## Table: minimum direct gap, effective hole mass and lattice parameter a of crystals of space group Pmm2 that contain arsenic

Each row of the table is one of 7 crystals of space group Pmm2 that contain arsenic. The columns hold minimum direct gap, effective hole mass and lattice parameter a, and these were computed in GPAW with r2SCAN.

```
crystal,minimum direct gap (eV),hole mass (mₑ),a (Å)
Al5GaAs6,1.796,0.244,4.0198
Al4As3P,1.779,0.322,3.9827
Al3InAs2P2,1.726,0.292,4.0086
SrCaAsI,1.431,0.915,4.8860
Al2GaBAs4,1.074,0.221,3.8300
GaB5As6,0.677,0.272,3.4732
Ga4SbAs3,0.509,0.092,4.0990
```

The largest lattice parameter a in this set belongs to SrCaAsI, and the smallest lattice parameter a belongs to GaB5As6. Their values are 4.8860 Å and 3.4732 Å. We find no clear trend connecting effective hole mass and lattice parameter a for these crystals.